### Table of Debye temperature, longitudinal speed of sound and minimum optical phonon frequency for crystals that contain platinum

The table below lists the Debye temperature, longitudinal speed of sound and minimum optical phonon frequency of 14 crystals that contain platinum, calculated with MACE-MPA-0 in MACE 0.3.16.

```
crystal             elastic Debye temperature (K)  longitudinal speed of sound (km/s)  min. optical phonon at Γ (cm⁻¹)
Fe5Co4Pt (P4/mmm)                             421                                5.70                             66.4
CoPtMo6 (Pm-3)                                355                                5.78                             61.0
NiPtRu2 (P4mm)                                419                                5.37                             92.4
Pd3PtSi2Ge2 (Pm)                              305                                4.57                             61.0
Ni6Pt2Si3Ge (P3m1)                            219                                4.08                             42.4
Al4CoPtIr2 (Cmmm)                             364                                5.28                             85.2
PtRu3 (Cu3Au type)                            491                                6.28                             95.1
FeCo3Ni3Pt (P-4m2)                            448                                5.62                            117.2
Hf3Pt (Pm-3n)                                 154                                3.27                             16.1
Ni5PtSi4Ge2 (Pm)                              382                                5.42                             78.4
Co2NiPt (R3m)                                 403                                5.25                             72.5
La2Zn3Pt3 (Amm2)                              180                                3.17                             44.5
Mn5Co3NiPt (P4mm)                             427                                5.56                             71.8
Pt2IN (P-4m2)                                 156                                2.88                             50.9
```

In general, where the Debye temperature is higher, the minimum optical phonon frequency is higher too, with some exceptions. It does not hold for Fe5Co4Pt and Al4CoPtIr2. Here the crystal with the higher Debye temperature, Fe5Co4Pt (421 K against 364 K), is also the one whose minimum optical phonon frequency is lower (66.4 cm⁻¹ against 85.2 cm⁻¹). FeCo3Ni3Pt has the highest minimum optical phonon frequency in the table, at 117.2 cm⁻¹, and Hf3Pt the lowest, at 16.1 cm⁻¹.